Computed bulk modulus, Young's modulus and longitudinal speed of sound of selected crystals that contain arsenic

The table lists the bulk modulus, Young's modulus and longitudinal speed of sound of 12 crystals that contain arsenic, calculated with PBE in VASP 6.6.1. Mean atomic masses are derived from the formulae and do not result from the calculations.

```
crystal      structure  bulk modulus (GPa)  Young's modulus (GPa)  mean atomic mass (u)  longitudinal speed of sound (km/s)
Li4ZnCd3As4      P-43m               44.96                  71.69                    61                                4.10
Al8AsP7             Cm               80.74                 116.48                    32                                7.57
Ga3SbAs2          P3m1               53.30                  81.60                    80                                4.36
AlGa2As2P         Imm2               68.24                 107.17                    58                                5.45
Al3InAs3P         Pmm2               65.58                  94.30                    56                                5.46
Mg6SbAs3            Cm               40.50                  39.26                    49                                4.11
B6Sb3AsP2         P31m              118.17                 243.46                    47                                7.11
In4Sb3As         P-43m               38.86                  50.19                   112                                3.48
NiAs2             Pa-3              115.91                 144.79                    70                                5.17
B2AsN            P-4m2              193.63                 390.65                    28                                9.38
BaMg2As2         P-3m1               45.12                  79.62                    67                                4.69
NaMgAs        P6_3/mmc               26.52                  42.65                    41                                4.12
```

The highest Young's modulus is found for B2AsN, the lowest Young's modulus for Mg6SbAs3. Crystals with a higher bulk modulus tend to have a higher Young's modulus. Mg6SbAs3 deviates from this trend: its bulk modulus (40.50 GPa) exceeds that of In4Sb3As (38.86 GPa), yet its Young's modulus (39.26 GPa) is lower than that of In4Sb3As (50.19 GPa). Averaged over the 3 crystals that contain magnesium, the Young's modulus is 53.84 GPa. The other crystals average 144.48 GPa.